Results for crystals of space group Cm that contain oxygen: density, mean nearest-neighbour distance, effective electron mass and formation energy

For 9 crystals of space group Cm that contain oxygen, the density, mean nearest-neighbour distance, effective electron mass and formation energy were calculated with r2SCAN+rVV10 in VASP and are given below.

```
crystal   density (g/cm³)  mean nearest-neighbour distance (Å)  electron mass (mₑ)  formation energy (eV/atom)
SrSn3O4             6.045                                2.145                1.25                     -1.6873
AgCNO               4.570                                1.445                0.93                     -0.2826
BaSn3O4             6.405                                2.154                0.70                     -1.6563
NaCNO               2.038                                1.493                0.63                     -1.0553
Sn8TeO7             5.482                                2.167                0.59                     -1.1522
Mg3GeO4             4.121                                1.992                0.47                     -2.4641
Ge3Sn5O8            5.948                                2.048                0.39                     -1.2396
GeSn3O4             6.082                                2.050                0.36                     -1.2486
Sn3PbO4             7.310                                2.146                0.32                     -1.2956
```

- In the table, NaCNO has the lowest density, 2.038 g/cm³, and Sn3PbO4 the highest, 7.310 g/cm³.
- Where the mean nearest-neighbour distance is larger, the density is usually higher too.
- The trend does not hold for Sn8TeO7 compared with GeSn3O4. With a mean nearest-neighbour distance of 2.167 Å against 2.050 Å, Sn8TeO7 still has the lower density, 5.482 g/cm³ against 6.082 g/cm³.
- The mean density is 6.212 g/cm³ for the 6 crystals that contain tin and 3.576 g/cm³ for all others.